We calculated the change in volume per atom and distance to the site's neighbours of 13 arsenic-doped crystals with HSE06 as implemented in the unnamed plane-wave code, and the table that follows reports the values obtained.

| crystal | crystal structure | defect | change in volume (%) | mean distance to neighbours (Å) |
|---|---|---|---|---|
| Nb3Si | Pm-3n | As-doped, cell of 32 atoms | 0.18 | 2.8628 |
| Ti | hcp | As-doped, cell of 36 atoms | -1.05 | 2.8444 |
| Nb5Si3 | P6_3/mcm | As-doped, cell of 32 atoms | 0.23 | 2.8212 |
| GaSb | zinc blende | As-doped, cell of 32 atoms | 1.16 | 2.7869 |
| AgInTe2 | I-42d | As-doped, cell of 32 atoms | -1.64 | 2.5934 |
| CdHg2Se2S | Cmc2_1 | As-doped, cell of 36 atoms | 0.54 | 2.5891 |
| Sc3GeN2 | P6_3/mmc | As-doped, cell of 36 atoms | 3.94 | 2.4998 |
| Hf2Ni2Si3 | Cmcm | As-doped, cell of 28 atoms | 0.64 | 2.3977 |
| PbSe2 | I4/mcm | As-doped, cell of 24 atoms | -0.14 | 2.3838 |
| Mg2PN3 | Cmc2_1 | As-doped, cell of 36 atoms | 6.27 | 2.1595 |
| GaN | zinc blende | As-doped, cell of 32 atoms | 2.12 | 2.1067 |
| BeO | P4_2/mnm | As-doped, cell of 32 atoms | 7.91 | 2.0519 |
| Ga2O3 | C2/m | As-doped, cell of 30 atoms | 2.55 | 1.9529 |

Within the table, As-doped Nb3Si has the largest distance to the site's neighbours, at 2.8628 Å, while As-doped Ga2O3 has the smallest, at 1.9529 Å. On the whole, the distance to the site's neighbours is smaller where the change in volume per atom is larger, even if not every pair of crystals follows this pattern. One pair that departs from this trend is As-doped GaSb and As-doped PbSe2. Although the change in volume per atom of As-doped GaSb is larger (1.16 % compared with -0.14 %), its distance to the site's neighbours of 2.7869 Å is larger than the 2.3838 Å found for As-doped PbSe2. Averaged over the 3 crystals that contain silicon, the distance to the site's neighbours comes to 2.6939 Å, compared with 2.3968 Å for the others.